The table below lists the distance to the site's neighbours, density of states near the Fermi level and change in volume per atom of 7 point defects in crystals that contain silicon, all calculated with PBEsol in the unnamed code.

| crystal | crystal structure | defect | mean distance to neighbours (Å) | DOS within 0.4 eV of the Fermi level (states/eV per atom) | change in volume (%) |
|---|---|---|---|---|---|
| Ti10Si3Ge3 | P-62m | Ga-doped, cell of 32 atoms | 2.7415 | 0.71 | 0.525 |
| TiReSi | P-62m | Ag-doped, cell of 27 atoms | 2.4889 | 0.35 | 0.933 |
| Ti4Si5Ge3 | C2 | 20% Sb | 2.7802 | 0.33 | 5.740 |
| Pt2SiGe | Pm | 25% Sb | 2.8215 | 0.30 | 3.441 |
| Si5Sn3 | P1 | Sb-doped, cell of 32 atoms | 2.7590 | 0.21 | 1.970 |
| MoSi5C6 | Cm | N-doped, cell of 36 atoms | 1.9149 | 0.21 | -0.503 |
| SiSn | Cm | 6.25% Ga | 2.4710 | 0.13 | -1.702 |

In most cases, a crystal whose change in volume per atom is larger also has a larger distance to the site's neighbours. Not every pair follows this. The distance to the site's neighbours of Ag-doped TiReSi (2.4889 Å) is smaller than that of Ga-doped Ti10Si3Ge3 (2.7415 Å), even though Ag-doped TiReSi has a larger change in volume per atom, 0.933 % against 0.525 %.

If we pick out the 3 crystals that contain germanium, their average change in volume per atom is 3.235 %. For the others, it is 0.175 %. The change in volume per atom ranges from -1.702 % for SiSn with 6.25% Ga up to 5.740 % for Ti4Si5Ge3 with 20% Sb.